### Crystals of space group Immm: mean nearest-neighbour distance, maximum zone-centre phonon frequency without LO shift and density

Here we collect calculated values of the mean nearest-neighbour distance, maximum zone-centre phonon frequency without LO shift and density for 11 crystals of space group Immm. Every value comes from PET-MAD-S 1.6 calculations run in UPET.

| crystal | mean nearest-neighbour distance (Å) | max. phonon at Γ, no LO shift (cm⁻¹) | density (g/cm³) |
|---|---|---|---|
| Al2BN3 | 1.851 | 868 | 4.0 |
| HfSiGe2O8 | 1.846 | 898 | 6.8 |
| Sc2InN3 | 2.243 | 557 | 5.8 |
| AgRu3 | 2.580 | 266 | 11.5 |
| Ge5Se4S | 2.780 | 197 | 5.4 |
| TaNb2P3 | 2.461 | 404 | 7.7 |
| Pb5Se4S | 3.053 | 183 | 7.9 |
| Sn5Se4S | 2.977 | 173 | 5.8 |
| Sn3TeSe2 | 3.029 | 115 | 6.1 |
| ZrVSi2 | 2.568 | 366 | 5.2 |
| ZrNb4N5 | 2.204 | 564 | 8.0 |

- There is a tendency, rather than a strict rule, for a higher maximum zone-centre phonon frequency without LO shift to accompany a smaller mean nearest-neighbour distance.
- The trend does not hold for Pb5Se4S and Sn5Se4S. Although the maximum zone-centre phonon frequency without LO shift of Pb5Se4S is higher (183 cm⁻¹ against 173 cm⁻¹), its mean nearest-neighbour distance of 3.053 Å is larger than the 2.977 Å of Sn5Se4S.
- Substituting one element by its heavier neighbour in the same group does not shift the maximum zone-centre phonon frequency without LO shift consistently one way, as the series Ge5Se4S 197 cm⁻¹, Sn5Se4S 173 cm⁻¹, Pb5Se4S 183 cm⁻¹ shows.
- The mean maximum zone-centre phonon frequency without LO shift is 167 cm⁻¹ among the 4 crystals that contain selenium and 560 cm⁻¹ among those that do not.
- Of the crystals listed, HfSiGe2O8 has the highest maximum zone-centre phonon frequency without LO shift (898 cm⁻¹) and Sn3TeSe2 the lowest (115 cm⁻¹).